The table below lists the net spin moment per atom, formation energy, mean nearest-neighbour distance and density of 8 crystals of space group P4_2/mnm, calculated with PBE in VASP 6.6.1.

```
crystal  net moment per atom (μB)  formation energy (eV/atom)  mean nearest-neighbour distance (Å)  density (g/cm³)
VO2                         0.333                       -2.37                               1.9254            4.602
CrO2                        0.667                       -1.92                               1.9090            4.822
Cr2TeO6                     0.664                       -1.56                               1.9710            5.630
MoO2                        0.665                       -1.78                               2.0134            6.087
Zn3Co                       0.023                       -0.01                               2.3526            6.771
CoSn3                       0.188                        0.14                               2.6508            7.571
Ta2VO6                      0.332                       -2.65                               2.0111            7.999
Ta2NiO6                     0.222                       -2.38                               2.0018            8.220
```

As a rule, though with some exceptions, the net spin moment per atom is smaller for crystals whose mean nearest-neighbour distance is larger. The tendency does not hold for MoO2 and VO2: MoO2 has the larger mean nearest-neighbour distance of the two, 2.0134 Å against 1.9254 Å, but its net spin moment per atom, 0.665 μB, is larger than that of VO2, 0.333 μB. Of the crystals listed, CrO2 has the largest net spin moment per atom, at 0.667 μB, and Zn3Co has the smallest, at 0.023 μB. A similar mean nearest-neighbour distance, 2.0134 Å for MoO2 and 2.0018 Å for Ta2NiO6, does not imply a similar net spin moment per atom here, since the values are 0.665 μB and 0.222 μB.